The following table reports calculated values of the volume per atom and density for 11 crystals of three elements, obtained at the PBE level in the unnamed code.

```
crystal    structure  volume per atom (Å³)  density (g/cm³)
MgZn4O        P4/nmm                 13.90            6.009
TaAgC         P4/mmm                 17.36            9.591
Ti2SnS      P6_3/mmc                 17.92            5.711
BeAlS3        P6/mmm                 20.74            2.116
Ge2SnN2        P-6m2                 21.97            4.414
Sb2P3H        I4/mmm                 22.76            4.103
Li3Ga2Sb3      Pm-3m                 22.79            4.787
ZnCd5S6        P-4m2                 24.96            4.544
InHgSe        P4/mmm                 33.97            6.426
MgCd5Te6       P-4m2                 35.94            5.206
Sb2Te4O         C2/m                 37.47            4.875
```

The volume per atom spans the range from 13.90 Å³ for MgZn4O to 37.47 Å³ for Sb2Te4O. The volumes per atom do not follow the densities in any recognisable way across these crystals. Throughout, density is obtained as the mean atomic mass over the volume per atom, where a mass in u divided by a volume in Å³ is converted to g/cm³ by the factor 1.6605. With almost matching densities of 4.787 g/cm³ and 4.875 g/cm³, Li3Ga2Sb3 and Sb2Te4O nonetheless differ distinctly in volume per atom (22.79 Å³ versus 37.47 Å³).